### A comparison of point defects in crystals that contain chlorine by outward shift of the neighbours, defect formation energy and maximum shift of a host atom

This table contains 11 point defects in crystals that contain chlorine together with their outward shift of the neighbours, defect formation energy and maximum shift of a host atom. None of the values were taken from elsewhere, since I calculated all of them with PET-OMat-S in UPET.

| crystal | crystal structure | defect | mean outward shift of neighbours (Å) | defect formation energy (eV) | max. shift of a host atom (Å) |
|---|---|---|---|---|---|
| CsRbICl | P4mm | Cl-on-I antisite, cell of 32 atoms | −0.225 | −0.96 | 0.4 |
| Cu3TeS3Cl | R3m | Cu vacancy, cell of 31 atoms | 0.010 | 0.35 | 0.1 |
| AgCl | rock salt | Cl vacancy, cell of 31 atoms | −0.765 | 0.45 | 0.8 |
| ZrBrCl | P4/nmm | Cl vacancy, cell of 23 atoms | −0.929 | 2.08 | 0.9 |
| Sc4CCl4O | – | Sc vacancy (next to 1 C, 3 Cl and 2 O), sheet, cell of 19 atoms | 0.052 | 2.26 | 0.3 |
| Cs2PdCl4 | P4/mmm | Cl vacancy, cell of 27 atoms | 0.207 | 2.55 | 0.3 |
| CaH2CClO3 | C2/m | Cl vacancy, cell of 31 atoms | 0.173 | 2.77 | 0.3 |
| Cs2BrCl | P4/mmm | Cs vacancy, cell of 31 atoms | 0.142 | 2.89 | 0.2 |
| Na2BrCl | R-3m | Cl vacancy, cell of 27 atoms | 0.085 | 4.49 | 0.1 |
| Li6VCl8 | Fm-3m | Cl vacancy (6-fold site), cell of 29 atoms | 0.182 | 4.71 | 0.2 |
| YClO | P4/nmm | Y vacancy, cell of 23 atoms | 0.159 | 13.06 | 0.2 |

In general I found that a larger outward shift of the neighbours goes together with a higher defect formation energy, but not in every case. I noticed at least one case that does not fit. With 0.207 Å, the outward shift of the neighbours of the Cl vacancy in Cs2PdCl4 is larger than the 0.085 Å of the Cl vacancy in Na2BrCl, but the defect formation energy of the Cl vacancy in Cs2PdCl4 is lower, at 2.55 eV against 4.49 eV. The defects are neutral, and their energies are for atoms exchanged with the pure elements.